# Computed net spin moments per atom in crystals of two elements

For this exercise I calculated the net spin moments per atom of 13 crystals of two elements with PW91, running VASP, and collected the results in the table below. Before these calculations, I relaxed the crystal structures with a different method, PBE. I did not calculate the mean atomic mass. It comes directly from the chemical formula.

```
crystal	structure	mean atomic mass (u)	net moment per atom (μB)
CoRh	P-3m1	81	0.00
V3Ga	Pm-3n	56	0.08
VO2	C2/m	28	0.33
Ti3Mo	Fm-3m	60	0.36
FeAu7	Im-3m	179	0.39
FeB	Pnma	33	0.57
CoIr	R-3m	126	0.75
Fe5Si3	P6_3/mcm	45	0.90
Mn2N	Pbcn	41	1.27
FeCl2	rutile	42	1.33
Co11Ru	Pmm2	62	1.39
FeCo	C2/m	57	2.14
FeCo	P2_1/m	57	2.16
```

In this table, mean atomic mass and net spin moment per atom are not related in any clear way. I split the table into the 6 crystals that contain iron and the remaining ones. Their mean net spin moments per atom are 1.25 μB and 0.60 μB.